# Results for crystals that contain zinc: products of resistivity and mean free path

For 18 crystals that contain zinc, the products of resistivity and mean free path were calculated with PBEsol in VASP. The results are given in the following table. The values of mean atomic mass were taken from the formulas and are not outputs of the calculations.

| crystal | structure | resistivity × mean free path (×10⁻¹⁶ Ω m²) | mean atomic mass (u) |
|---|---|---|---|
| SrZn5 | P6/mmm | 12.235 | 69.09 |
| ZnCu | CsCl type | 7.006 | 64.46 |
| Zn3Ni | P4/mmm | 8.261 | 63.71 |
| SrZnSi | P6_3/mmc | 50.002 | 60.36 |
| Ti3Zn2W | P4/mmm | 12.397 | 76.37 |
| ZnBe2 | C2/c | 22.340 | 27.80 |
| Y3Zn2Pd | P4/mmm | 15.853 | 83.98 |
| MgZn2Au3 | P-3m1 | 9.939 | 124.33 |
| La2ZnSi | Amm2 | 29.679 | 92.82 |
| ZrZnNi4 | F-43m | 17.865 | 65.23 |
| Li3Zn2 | R-3m | 10.207 | 30.32 |
| Zr2Zn | I4/mmm | 9.547 | 82.61 |
| Mg5Zn | P-62m | 11.132 | 31.15 |
| BaZnSi | P6_3/mmc | 42.457 | 76.93 |
| MgZn | Amm2 | 11.089 | 44.84 |
| ZnPt | P4/mmm | 10.386 | 130.23 |
| ZnBe | R-3m | 15.575 | 37.20 |
| Zn2AlPd | F-43m | 10.218 | 66.04 |

The largest product of resistivity and mean free path in the table belongs to SrZnSi (50.002 ×10⁻¹⁶ Ω m²). The smallest belongs to ZnCu (7.006 ×10⁻¹⁶ Ω m²). From these data, no systematic connection between product of resistivity and mean free path and mean atomic mass can be identified. Y3Zn2Pd and ZnBe have almost equal products of resistivity and mean free path, 15.853 ×10⁻¹⁶ Ω m² and 15.575 ×10⁻¹⁶ Ω m². Their mean atomic masses, however, are clearly different: 83.98 u and 37.20 u. A mean product of resistivity and mean free path of 40.713 ×10⁻¹⁶ Ω m² is obtained for the 3 crystals that contain silicon, against 12.270 ×10⁻¹⁶ Ω m² for all others.